# On the band gap and volume per atom of crystals that contain sodium

We calculated the band gap and volume per atom of 14 crystals that contain sodium with PBEsol, using Quantum ESPRESSO, and the results are given below.

<table>
<tr><th>crystal</th><th>band gap (eV)</th><th>volume per atom (Å³)</th></tr>
<tr><td>Na2ClF (P4/mmm)</td><td>5.201</td><td>17.905</td></tr>
<tr><td>Na3Cl2F (I4/mmm)</td><td>4.860</td><td>19.304</td></tr>
<tr><td>NaLiTa2O6 (P4/mmm)</td><td>2.309</td><td>12.225</td></tr>
<tr><td>NaO (P4_2/mnm)</td><td>2.227</td><td>15.211</td></tr>
<tr><td>NaYS2 (R-3m)</td><td>2.149</td><td>22.101</td></tr>
<tr><td>NaCuO (I4/mmm)</td><td>1.276</td><td>14.963</td></tr>
<tr><td>Na3P (I4/mmm)</td><td>0.622</td><td>20.824</td></tr>
<tr><td>NaAgF2 (P4/mmm)</td><td>0.261</td><td>13.994</td></tr>
<tr><td>NaYCdN2 (P-4m2)</td><td>0.000</td><td>19.676</td></tr>
<tr><td>Ba6NaLiN2 (P-6m2)</td><td>0.000</td><td>39.881</td></tr>
<tr><td>Na6GeSe (P-6m2)</td><td>0.000</td><td>26.454</td></tr>
<tr><td>Na2Mn2BiAs (P4mm)</td><td>0.000</td><td>22.136</td></tr>
<tr><td>NaAlBrN (R3m)</td><td>0.000</td><td>23.498</td></tr>
<tr><td>NaAu2 (cubic Laves)</td><td>0.000</td><td>19.757</td></tr>
</table>

- On the whole, the band gap fell as the volume per atom rose, though not in every case.
- A counterexample was Na3Cl2F compared with NaAgF2. Its volume per atom of 19.304 Å³ exceeded the 13.994 Å³ of NaAgF2, but its band gap of 4.860 eV was larger than the 0.261 eV of NaAgF2.
- Na3Cl2F and NaYCdN2 had nearly the same volume per atom, 19.304 Å³ and 19.676 Å³, but clearly different band gap: 4.860 eV against 0.000 eV.
- The mean band gap was 3.441 eV for the 3 crystals that contain fluorine, against 0.780 eV for the rest.

These calculations did not show whether all of these crystals can be made, and some exist only on paper.